# Table of calculated minimum optical phonon frequency, electronic permittivity, band gap and formation energy: crystals of space group P4/mmm

We calculate the minimum optical phonon frequency, electronic permittivity, band gap and formation energy of 8 crystals of space group P4/mmm with PBE, using VASP, and collect the values in the table below.

| crystal | min. optical phonon at Γ (cm⁻¹) | electronic relative permittivity | band gap (eV) | formation energy (eV/atom) |
|---|---|---|---|---|
| CaCdF4 | 106.3 | 2.5 | 4.049 | -3.0540 |
| BaSrO2 | -76.1 | 4.1 | 2.255 | -2.5566 |
| Ca2ZrPbO6 | -227.3 | 4.9 | 1.846 | -2.3094 |
| HfAl2PbO6 | -220.5 | 6.3 | 2.206 | -2.4873 |
| SrCaTi2O6 | -139.0 | 6.3 | 1.831 | -3.1320 |
| KScTi2O6 | -263.3 | 7.0 | 1.373 | -2.8012 |
| ZrHfSn2O6 | -170.7 | 7.5 | 1.788 | -2.3936 |
| CaTi2SnO6 | -175.8 | 7.6 | 1.603 | -2.6557 |

A higher electronic permittivity tends to go with a smaller band gap in this table. Counter to this tendency, the band gap of HfAl2PbO6 (2.206 eV) is larger than that of Ca2ZrPbO6 (1.846 eV), even though the electronic permittivity of HfAl2PbO6 is higher (6.3 vs 4.9). Averaged over the 3 crystals that contain titanium, the electronic permittivity is 7.0, compared with 5.1 for the rest. PBE usually gives band gaps below the measured values. Negative entries in the phonon table represent imaginary frequencies. Any such mode indicates that the structure, as given, is not stable.